Listed below are 11 crystals of space group R3 that contain oxygen with their maximum atomic spin moment and lattice parameter a, as obtained from r2SCAN calculations in the unnamed code.

| crystal | max. spin moment of an atom (μB) | a (Å) |
|---|---|---|
| GdGa3O6 | 6.898 | 5.210 |
| Ti2MnNiO6 | 4.043 | 5.098 |
| MnBiO3 | 3.959 | 5.572 |
| TiFe2BiO6 | 3.675 | 5.323 |
| Co3TeO6 | 2.551 | 5.185 |
| Ni3TeO6 | 1.653 | 5.105 |
| Ni3SeO6 | 1.648 | 4.994 |
| Ni3SO6 | 1.637 | 4.899 |
| InNi2SbO6 | 1.617 | 5.217 |
| Cu2GeSnO6 | 0.707 | 5.104 |
| ZnCuSn2O6 | 0.686 | 5.292 |

Of all entries, GdGa3O6 has the largest maximum atomic spin moment, 6.898 μB, and ZnCuSn2O6 the smallest maximum atomic spin moment, 0.686 μB. Between maximum atomic spin moment and lattice parameter a there is no evident correlation here.